Below are 16 crystals that contain magnesium with their volume per atom, bulk modulus and band gap. The values were calculated with LDA, using the unnamed plane-wave code.

| crystal | structure | volume per atom (Å³) | bulk modulus (GPa) | band gap (eV) |
|---|---|---|---|---|
| MgTiO3 | R-3 | 9.87 | 187.53 | 3.7 |
| MgSnO3 | R-3 | 10.98 | 163.63 | 2.9 |
| MgIn2O4 | spinel | 12.41 | 152.14 | 2.1 |
| MgGeN2 | R3m | 11.62 | 148.58 | 0.4 |
| Mg2ZnCdO4 | P3m1 | 12.37 | 129.75 | 1.0 |
| Mg4AgAu3 | Im-3m | 16.70 | 98.27 | 0.0 |
| Mg2AgAu | P4/mmm | 16.75 | 92.85 | 0.0 |
| MgAg | CsCl type | 16.93 | 82.04 | 0.0 |
| MgSc4Al2Cd | R-3m | 19.46 | 78.96 | 0.0 |
| MgZn4CdSe6 | P3m1 | 23.04 | 64.00 | 1.1 |
| Mg2SiGeAs4 | I-4 | 23.30 | 62.83 | 1.1 |
| MgZn3Cd2Se6 | P31m | 23.94 | 61.23 | 1.0 |
| Mg5CdSe6 | P3m1 | 25.61 | 51.70 | 1.7 |
| MgTe | zinc blende | 32.29 | 38.74 | 2.4 |
| Na2MgHg | P6_3/mmc | 24.63 | 25.64 | 0.0 |
| MgCl2 | R-3m | 20.94 | 24.52 | 5.4 |

The volume per atom is largest for MgTe (32.29 Å³) and smallest for MgTiO3 (9.87 Å³). On the whole, the bulk modulus is lower where the volume per atom is larger. Compare MgZn3Cd2Se6 with MgCl2: volume per atom 23.94 Å³ against 20.94 Å³, bulk modulus 61.23 GPa against 24.52 GPa. The volume per atom of MgZn3Cd2Se6 is larger, and still its bulk modulus is higher. Averaged over the 4 crystals that contain oxygen, the volume per atom is 11.41 Å³, against 21.27 Å³ for the rest.